## Computed Young's modulus and volume per atom, crystals of space group Pmm2 that contain oxygen

The data set covers 7 crystals of space group Pmm2 that contain oxygen. Their Young's modulus and volume per atom are computed values, from MACE-MPA-0+D3(BJ) calculations run in MACE 0.3.16. The column giving mean atomic mass is obtained from each formula and is not an outcome of the calculations.

| crystal | Young's modulus (GPa) | volume per atom (Å³) | mean atomic mass (u) |
|---|---|---|---|
| Li2TaNbO6 | 148.77 | 12.71 | 38.37 |
| SiGe3Sn4O16 | 240.62 | 10.76 | 40.70 |
| KLaZr2O6 | 177.94 | 14.47 | 45.64 |
| Zn2Cd2GeSnO8 | 130.36 | 12.55 | 48.21 |
| Zn2Cd2GePbO8 | 109.65 | 12.88 | 54.53 |
| BaZr2PbO6 | 180.75 | 15.07 | 62.30 |
| KLaHf2O6 | 212.86 | 13.87 | 63.10 |

Across the set, Young's modulus ranges from 109.65 GPa for Zn2Cd2GePbO8 to 240.62 GPa for SiGe3Sn4O16. The mean atomic mass of a crystal here gives little indication of its Young's modulus.